I ran r2SCAN+D3(BJ) calculations in the unnamed code for 16 crystals of space group C2/m, and the table below gives the formation energy, density, volume per atom and band gap that came out of them.

```
crystal     formation energy (eV/atom)  density (g/cm³)  volume per atom (Å³)  band gap (eV)
Al2Ga2SiO8                      -2.734            4.465                 10.00          4.513
Li2VO2F                         -2.709            3.949                  8.12          0.000
SiGe3O8                         -2.124            5.851                  8.84          3.311
Si3CO8                          -1.957            4.111                  7.55          3.674
Ti3CN2                          -1.743            5.319                  9.55          0.000
YAl4N5                          -1.442            4.577                  9.68          2.279
HfTaNb2S8                       -1.402            5.554                 19.97          0.000
ZnCuO2                          -1.029            7.139                  9.36          0.000
Zr2TiTe6                        -0.971            6.209                 29.59          0.000
HfSn3Se2S6                      -0.817            5.142                 23.81          0.820
YGa4N5                          -0.550            6.968                 10.43          2.034
Ga2S5                           -0.517            3.340                 21.29          1.656
Sn3Se4S2                        -0.492            5.374                 25.27          1.167
YIn4N5                          -0.419            7.963                 12.89          0.911
GeSeS                           -0.254            4.745                 21.43          0.246
H4C9SN2                          0.079            1.698                 10.53          0.691
```

Of all the crystals in the table, Zr2TiTe6 has the largest volume per atom, at 29.59 Å³, while Si3CO8 has the smallest, at 7.55 Å³. The formation energy follows the volume per atom fairly well, in the sense that crystals whose volume per atom is larger mostly have a higher formation energy too. Not every pair fits, though. Zr2TiTe6 has a volume per atom of 29.59 Å³ and H4C9SN2 one of 10.53 Å³, so Zr2TiTe6 is the one with the larger volume per atom, and still its formation energy of -0.971 eV/atom is lower than the 0.079 eV/atom of H4C9SN2. The mean volume per atom is 23.50 Å³ for the 3 crystals that contain selenium and 12.91 Å³ for all the others.